## Computed formation energy, maximum zone-centre phonon frequency without LO shift and elastic constant C11 for crystals of space group I4mm

For 11 crystals of space group I4mm, the formation energy, maximum zone-centre phonon frequency without LO shift and elastic constant C11 come from calculations with MACE-MPA-0 in MACE. The table collects them.

```
crystal     formation energy (eV/atom)  max. phonon at Γ, no LO shift (cm⁻¹)  C11 (GPa)
Hf2NbCN2                        −1.343                                   537        490
Ti2CoCu3W2                       0.051                                   239        287
CeGaNi2As                       −0.676                                   218        147
Al2NiCuRu                       −0.292                                   334        175
MnFeCo                           0.024                                   191        213
AlBiTeO2                        −1.415                                   531        108
Rb6PbO5                         −1.169                                   494         62
VCoCu                           −0.009                                   252        186
Zr2NbCN2                        −1.276                                   518        450
TiTaCu2Ag                        0.080                                   213        159
BaGaNi2Si                       −0.436                                   327        101
```

The maximum zone-centre phonon frequency without LO shift and the formation energy tend to move in opposite directions. A higher maximum zone-centre phonon frequency without LO shift usually comes with a lower formation energy. Compare Al2NiCuRu with CeGaNi2As. The maximum zone-centre phonon frequency without LO shift is 334 cm⁻¹ for Al2NiCuRu and 218 cm⁻¹ for CeGaNi2As. The formation energy is −0.292 eV/atom for Al2NiCuRu and −0.676 eV/atom for CeGaNi2As, so it is higher for the crystal with the higher maximum zone-centre phonon frequency without LO shift. These calculations do not show whether all of these crystals can be made. Some exist only on paper.